The table lists the ionisation energy, band gap, electron affinity and surface energy of 6 films that contain titanium, calculated with r2SCAN in VASP.

\begin{tabular}{lrrrrrr}
\hline
crystal & crystal structure & film & ionisation energy (eV) & band gap (eV) & electron affinity (eV) & surface energy (J/m²) \\
\hline
TiCoSb(110) & half-Heusler & 8.3 Å & 4.42 & 0.338 & 4.08 & 1.90 \\
Li2TiO3(010) & C2/c & 4.3 Å & 6.32 & 2.631 & 3.68 & 2.52 \\
TiSnS4(110) & Imma & 10.0 Å & 6.50 & 1.151 & 5.35 & 0.34 \\
TiGeO4(001) & P2\_1/c & 9.8 Å & 7.11 & 2.412 & 4.70 & 1.31 \\
ZrTiO4(010) & P2\_1/m & 5.8 Å & 7.81 & 4.497 & 3.31 & 0.44 \\
TiO2(110) & P4\_2/mnm & 6.5 Å & 7.85 & 2.800 & 5.05 & 0.55 \\
\hline
\end{tabular}

Crystals with a larger band gap mostly had a higher ionisation energy as well. This did not hold for Li2TiO3(010) and TiSnS4(110). Li2TiO3(010) had a larger band gap (2.631 eV, against 1.151 eV for TiSnS4(110)), and yet its ionisation energy was lower: 6.32 eV against 6.50 eV. The band gap ranged from 0.338 eV for TiCoSb(110) to 4.497 eV for ZrTiO4(010).